Calculations with optB88-vdW, run in SIESTA 5.4.2, gave the density and volume per atom of 6 crystals with the Heusler structure that contain tin, which are listed in the table.

<table>
<tr><th>crystal</th><th>density (g/cm³)</th><th>volume per atom (Å³)</th></tr>
<tr><td>TiCo2Sn</td><td>8.38</td><td>14.096</td></tr>
<tr><td>Ni2CuSn</td><td>9.16</td><td>13.587</td></tr>
<tr><td>CoNi2Sn</td><td>9.17</td><td>13.356</td></tr>
<tr><td>Ni2AgSn</td><td>9.53</td><td>14.980</td></tr>
<tr><td>Ni2PdSn</td><td>9.88</td><td>14.387</td></tr>
<tr><td>Ni2AuSn</td><td>11.95</td><td>15.039</td></tr>
</table>

A larger volume per atom tended to go with a higher density in this set. Against this tendency, TiCo2Sn had a larger volume per atom than CoNi2Sn (14.096 Å³ against 13.356 Å³) but a density that was lower (8.38 g/cm³ against 9.17 g/cm³). To convert the calculated structures into densities, we divided the mean atomic mass (in u) by the volume per atom (in Å³) and multiplied by 1.6605, which gave values in g/cm³. For Ni2CuSn 13.587 Å³, Ni2AgSn 14.980 Å³, Ni2AuSn 15.039 Å³, which differed only in one element taken from further down the same group, the volume per atom rose at each step.